Calculated lattice parameter a and band gap of crystals of space group R-3m that contain sulfur

We calculated the lattice parameter a and band gap for 8 crystals of space group R-3m that contain sulfur using optB88-vdW in CP2K 2026.2, and the results are gathered in the table. No calculation is behind the mean atomic mass. It is fixed by the composition given in the formula.

| crystal | a (Å) | mean atomic mass (u) | band gap (eV) |
|---|---|---|---|
| LuTlS2 | 3.9213 | 110.9 | 1.1 |
| CsLuS2 | 4.0009 | 93.0 | 2.2 |
| KBiS2 | 4.1776 | 78.0 | 1.4 |
| NbGaS4 | 4.3379 | 48.5 | 0.0 |
| CsYS2 | 4.0803 | 71.5 | 2.3 |
| CsLaS2 | 4.3362 | 84.0 | 2.4 |
| RbBiS2 | 4.2159 | 89.6 | 1.3 |
| CsBiS2 | 4.2529 | 101.5 | 1.2 |

At 2.4 eV, CsLaS2 tops the table in band gap, while NbGaS4 sits at the bottom with 0.0 eV. In this table the mean atomic mass and the band gap show no clear relation to each other. The 4 crystals that contain caesium have a mean band gap of 2.0 eV. The others average 0.9 eV. The band gap declines steadily through KBiS2 1.4 eV, RbBiS2 1.3 eV, CsBiS2 1.2 eV, where only one element changes, each time to the next one down the same group.